In this exercise we examine 17 crystals of space group R3m. The table reports their volume per atom, band gap and effective hole mass, each calculated with LAK as implemented in VASP.

\begin{tabular}{lrrr}
\hline
crystal & volume per atom (Å³) & band gap (eV) & hole mass (mₑ) \\
\hline
Si3Ge5 & 22.6 & 1.089 & 0.139 \\
KScTeS & 28.1 & 1.212 & 0.406 \\
CuSiAsS & 19.9 & 0.597 & 0.452 \\
YSc2In2N5 & 12.9 & 1.791 & 0.454 \\
YSc2Al2N5 & 11.0 & 0.927 & 0.460 \\
Si4SnC5 & 11.6 & 1.504 & 0.630 \\
YSc2Ga2N5 & 11.5 & 1.448 & 0.726 \\
LiAlSe2 & 23.6 & 1.501 & 0.804 \\
TiSnPb2O6 & 13.3 & 3.108 & 0.836 \\
LuScO3 & 13.5 & 3.475 & 0.950 \\
LiBrO3 & 16.0 & 4.248 & 1.000 \\
SrZrO3 & 14.6 & 4.092 & 1.398 \\
HfGeO3 & 14.2 & 4.092 & 1.531 \\
ScZnInO4 & 13.0 & 2.380 & 2.014 \\
ZrGe2SnO6 & 14.3 & 2.681 & 2.170 \\
ScBiO3 & 15.1 & 1.560 & 2.552 \\
CsS3F & 35.7 & 2.144 & 6.229 \\
\hline
\end{tabular}

The effective hole mass is largest for CsS3F, which reaches 6.229 mₑ, and smallest for Si3Ge5, which has 0.139 mₑ. In most cases, the crystals whose effective hole mass is larger are also those whose band gap is larger. The tendency does not hold in every case. Compare ScBiO3 and LuScO3: the former has the larger effective hole mass (2.552 mₑ against 0.950 mₑ), but its band gap is smaller (1.560 eV against 3.475 eV).